I calculated the band gap, volume per atom and density of 10 crystals that contain oxygen with PBEsol, running VASP, and set out the values in the table below. The mean atomic mass is derived from the formula of each crystal and not from the calculations.

| crystal | band gap (eV) | mean atomic mass (u) | volume per atom (Å³) | density (g/cm³) |
|---|---|---|---|---|
| Au4PIO4 (C2/m) | 0.0 | 101 | 16.8 | 9.972 |
| Ag4OF (P2/m) | 0.0 | 78 | 14.0 | 9.204 |
| CaPbO3 (I4/mcm) | 0.2 | 59 | 14.0 | 6.982 |
| Ba2ZrSnO6 (I4/m) | 4.1 | 58 | 14.3 | 6.742 |
| LuCuO3 (cubic perovskite) | 0.0 | 57 | 10.3 | 9.260 |
| Sr2PrSbO6 (Fm-3m) | 0.0 | 53 | 15.1 | 5.856 |
| HfNbSi2O8 (I-4) | 0.0 | 38 | 9.5 | 6.663 |
| LuNbSi2O8 (I-4m2) | 2.8 | 38 | 10.7 | 5.829 |
| KBrO4 (I4_1/a) | 3.1 | 30 | 16.5 | 3.074 |
| Ni3SO6 (R3) | 0.4 | 30 | 9.0 | 5.582 |

The density ranges from 3.074 g/cm³ for KBrO4 to 9.972 g/cm³ for Au4PIO4. By and large, mean atomic mass and density move in the same direction in this table. I note an exception in CaPbO3 and LuCuO3. Although CaPbO3 has a higher mean atomic mass (59 u) than LuCuO3 (57 u), its density of 6.982 g/cm³ is lower than the 9.260 g/cm³ found for LuCuO3. Although its atoms are heavier, CaPbO3 is the less dense of the two because they take up more room, with a volume per atom of 14.0 Å³ against 10.3 Å³ for LuCuO3. Some of these crystals exist only on paper, and calculations of this kind cannot settle whether all of them can be made.